# Mean nearest-neighbour distance, density and band gap across crystals that contain aluminium

For 6 crystals that contain aluminium, the table gives mean nearest-neighbour distance, density and band gap. Everything in it was computed with r2SCAN in VASP. The mean atomic mass column comes straight from the formula, not from the calculations.

| crystal | structure | mean nearest-neighbour distance (Å) | mean atomic mass (u) | density (g/cm³) | band gap (eV) |
|---|---|---|---|---|---|
| ScAl | Fd-3m | 2.9260 | 36.0 | 3.097 | 0.00 |
| Sc2AlGa3N6 | P2/m | 2.1232 | 34.2 | 5.685 | 1.10 |
| Sc3AlIn2N6 | P2/m | 2.2052 | 39.6 | 5.789 | 1.39 |
| LaTiAlPbO6 | P4_2/mmc | 2.0813 | 51.7 | 7.436 | 2.52 |
| Al3Ir | R-3m | 2.6227 | 68.3 | 7.532 | 0.00 |
| AlCu2Ag | Pm | 2.5816 | 65.5 | 7.866 | 0.00 |

There is a general tendency for the band gap to be smaller where the mean nearest-neighbour distance is larger, with some exceptions. Sc3AlIn2N6 doesn't fit that tendency. Its mean nearest-neighbour distance is larger than that of Sc2AlGa3N6 (2.2052 Å against 2.1232 Å), yet its band gap is larger (1.39 eV against 1.10 eV).